What follows is a table of 11 films that contain titanium with their work function, surface energy and density of states near the Fermi level, each value calculated with PBEsol in VASP.

```
crystal          crystal structure    film  work function (eV)  surface energy (J/m²)  DOS within 0.2 eV of the Fermi level (states/eV per atom)
HfTiCu2Ge2(100)               I4mm   7.4 Å                4.42                  2.244                                                       0.63
Ti3Sn(0001)               P6_3/mmc   7.0 Å                4.30                  1.827                                                       2.00
ZrHf2Ti2N5(110)             I4/mmm   8.8 Å                2.31                  1.601                                                       0.45
TiMo2(001)                    Fmmm   6.6 Å                4.90                  2.978                                                       1.16
Ti2N(001)                 I4_1/amd  13.2 Å                3.64                  2.163                                                       0.58
ZrTi2CN2(110)               I4/mmm   6.6 Å                3.05                  1.291                                                       0.28
TiMoSi4(001)                  P2/c   5.9 Å                4.80                  2.142                                                       0.57
TiAl3Cu(11-20)                P3m1   6.2 Å                4.30                  1.458                                                       0.78
TiNbCN(110)                 P4/mmm   6.5 Å                3.40                  1.574                                                       0.40
TiSiGe(100)                   C2/m  20.6 Å                4.24                  1.604                                                       0.34
TiVSi2Ge2(100)                  C2   6.2 Å                4.33                  1.849                                                       0.70
```

The surface energy and the work function broadly go together here, so that a higher surface energy usually comes with a larger work function. Not every pair fits, though. Ti2N(001) has a surface energy of 2.163 J/m² and Ti3Sn(0001) one of 1.827 J/m², so Ti2N(001) is the one with the higher surface energy, and still its work function of 3.64 eV is smaller than the 4.30 eV of Ti3Sn(0001). Of all the crystals in the table, TiMo2(001) has the largest work function, at 4.90 eV, while ZrHf2Ti2N5(110) has the smallest, at 2.31 eV.